The table below gives the density and mean nearest-neighbour distance of 8 crystals of space group R3m, calculated with MACE-MPA-0 in MACE.

| crystal | density (g/cm³) | mean nearest-neighbour distance (Å) |
|---|---|---|
| RuPbO3 | 9.122 | 2.1214 |
| AuSbTe2 | 8.212 | 2.9005 |
| Ti2NbMoC4 | 6.560 | 2.1835 |
| Sc2TeSeO | 5.220 | 2.4836 |
| Ca2ZrHfO6 | 5.136 | 2.0991 |
| Al3In2Sb5 | 4.734 | 2.7142 |
| AlInAs2 | 4.606 | 2.5194 |
| SiGe | 3.847 | 2.3962 |

- The density is highest for RuPbO3 and lowest for SiGe, at 9.122 g/cm³ and 3.847 g/cm³.
- As far as this table shows, the mean nearest-neighbour distance gives no clear indication of the density.
- The mean nearest-neighbour distance is 2.1214 Å for RuPbO3 and 2.0991 Å for Ca2ZrHfO6, practically the same. The density, by contrast, is 9.122 g/cm³ and 5.136 g/cm³ respectively.